The following table summarizes the electron affinity, maximum atomic spin moment, ionisation energy and surface energy of 7 films that contain chromium, as calculated with the unnamed code at the PBEsol level.

| crystal | crystal structure | film | electron affinity (eV) | max. spin moment of an atom (μB) | ionisation energy (eV) | surface energy (J/m²) |
|---|---|---|---|---|---|---|
| CsCrS2(11-20) | R-3m | 7.3 Å | 2.59 | 2.788 | 2.70 | 0.41 |
| CsCrCl3(010) | C2/m | 7.1 Å | 3.37 | 3.312 | 3.65 | 0.15 |
| LuCrO3(100) | Pnma | 5.5 Å | 3.57 | 2.185 | 4.00 | 1.65 |
| NaCrS2(11-20) | R-3m | 8.8 Å | 3.99 | 2.708 | 4.03 | 0.94 |
| TaCrO4(110) | I4_1md | 7.0 Å | 5.27 | 2.297 | 6.02 | 1.35 |
| TiCrO4(100) | Pmn2_1 | 5.8 Å | 5.28 | 2.022 | 5.48 | 1.06 |
| CrF3(10-10) | R-3c | 7.1 Å | 5.81 | 2.356 | 6.19 | 1.16 |

The highest ionisation energy in the table is found for CrF3(10-10) (6.19 eV), and the lowest for CsCrS2(11-20) (2.70 eV). In most cases, the ionisation energy is higher where the electron affinity is larger. This tendency does not hold for TiCrO4(100) and TaCrO4(110). Although TiCrO4(100) has the larger electron affinity of the two (5.28 eV against 5.27 eV), its ionisation energy, 5.48 eV, is lower than that of TaCrO4(110), 6.02 eV.